# Crystals of space group I-42m: band gap, density and volume per atom

Here are band gap, density and volume per atom for 8 crystals of space group I-42m. None of these are measured. They were calculated with PBE in CP2K 2026.2. Unlike the other columns, the mean atomic mass is not computed. The formula gives it.

| crystal | band gap (eV) | mean atomic mass (u) | density (g/cm³) | volume per atom (Å³) |
|---|---|---|---|---|
| La2MoO6 | 3.53 | 52.2 | 5.11 | 17.0 |
| ZrHf2TiO8 | 3.32 | 52.0 | 7.76 | 11.1 |
| Li2TiCu2S4 | 1.42 | 35.2 | 3.17 | 18.5 |
| Rb3SbSe4 | 1.27 | 86.8 | 2.92 | 49.3 |
| ScCd2CuS4 | 1.14 | 57.7 | 4.05 | 23.7 |
| Ga4Bi2SbP | 0.00 | 106.2 | 6.05 | 29.1 |
| InAgSi2O6 | 0.00 | 37.5 | 6.51 | 9.6 |
| MnCu2SnS4 | 0.00 | 53.6 | 4.26 | 20.9 |

There is a tendency here. A larger volume per atom mostly means a higher mean atomic mass. Li2TiCu2S4 and ZrHf2TiO8 are one exception. The volume per atom of Li2TiCu2S4 is larger (18.5 Å³ against 11.1 Å³). But its mean atomic mass is lower (35.2 u against 52.0 u). The largest volume per atom in the table belongs to Rb3SbSe4. The smallest belongs to InAgSi2O6.